Comparing crystals that contain fluorine by net spin moment per atom and band gap

This page gives calculated net spin moment per atom and band gap for 14 crystals that contain fluorine. The calculations were done in the unnamed plane-wave code at the HSE06 level. All geometries were relaxed with r2SCAN beforehand.

<table>
<tr><th>crystal</th><th>structure</th><th>net moment per atom (μB)</th><th>band gap (eV)</th></tr>
<tr><td>ZrCoF6</td><td>Fm-3m</td><td>0.38</td><td>0.0</td></tr>
<tr><td>Li4Co3OF8</td><td>Cm</td><td>0.56</td><td>3.8</td></tr>
<tr><td>NiAuF6</td><td>P-3</td><td>0.12</td><td>0.0</td></tr>
<tr><td>In2FeF4</td><td>I4/mmm</td><td>0.57</td><td>0.0</td></tr>
<tr><td>Na4CuPdF8</td><td>P-1</td><td>0.07</td><td>3.5</td></tr>
<tr><td>ZrCuF6</td><td>Fm-3m</td><td>0.12</td><td>0.0</td></tr>
<tr><td>In2CoF4</td><td>I4/mmm</td><td>0.43</td><td>3.0</td></tr>
<tr><td>MnNiF6</td><td>R-3</td><td>0.62</td><td>3.5</td></tr>
<tr><td>ZrNiF6</td><td>Fm-3m</td><td>0.25</td><td>6.4</td></tr>
<tr><td>CaMnPF</td><td>P4/nmm</td><td>1.12</td><td>0.0</td></tr>
<tr><td>MoBiF6</td><td>R-3</td><td>0.38</td><td>3.5</td></tr>
<tr><td>In2NiF4</td><td>I4/mmm</td><td>0.29</td><td>3.3</td></tr>
<tr><td>CsLiCoF4</td><td>P4/mmm</td><td>0.00</td><td>0.0</td></tr>
<tr><td>CrIn2F4</td><td>I4/mmm</td><td>0.54</td><td>0.0</td></tr>
</table>

CaMnPF comes out with the largest net spin moment per atom, at 1.12 μB, while CsLiCoF4 has the smallest net spin moment per atom, at 0.00 μB. There is no clear pattern linking the net spin moment per atom to the band gap in this table.